Listed are 11 crystals of space group Immm that contain silicon with their mean nearest-neighbour distance, density of states near the Fermi level and density, as calculated with PBE in the unnamed code.

| crystal | mean nearest-neighbour distance (Å) | DOS within 0.2 eV of the Fermi level (states/eV per atom) | density (g/cm³) |
|---|---|---|---|
| Co2NiSi6 | 2.32 | 0.24 | 4.92 |
| NiIr2Si6 | 2.39 | 0.25 | 7.60 |
| Ba3Al2Si2 | 2.97 | 0.49 | 3.93 |
| Co2IrSi6 | 2.34 | 0.36 | 6.45 |
| CoNi2Si6 | 2.32 | 0.16 | 4.86 |
| Y2AlSi2 | 2.69 | 0.48 | 4.24 |
| Ni2RuSi6 | 2.37 | 0.24 | 5.12 |
| Co2RuSi6 | 2.34 | 0.46 | 5.26 |
| NiRu2Si6 | 2.35 | 0.36 | 5.51 |
| Co2PtSi6 | 2.35 | 0.30 | 6.37 |
| Ti2NiSi6 | 2.48 | 0.59 | 3.86 |

The mean nearest-neighbour distance of Co2NiSi6 (2.32 Å) is close to that of Co2RuSi6 (2.34 Å), while the density of states near the Fermi level is 0.24 states/eV per atom and 0.46 states/eV per atom respectively. In most cases the density of states near the Fermi level is higher where the mean nearest-neighbour distance is larger. NiIr2Si6 departs from this: its mean nearest-neighbour distance is larger than that of Co2RuSi6 (2.39 Å against 2.34 Å), yet its density of states near the Fermi level is lower (0.25 states/eV per atom against 0.46 states/eV per atom).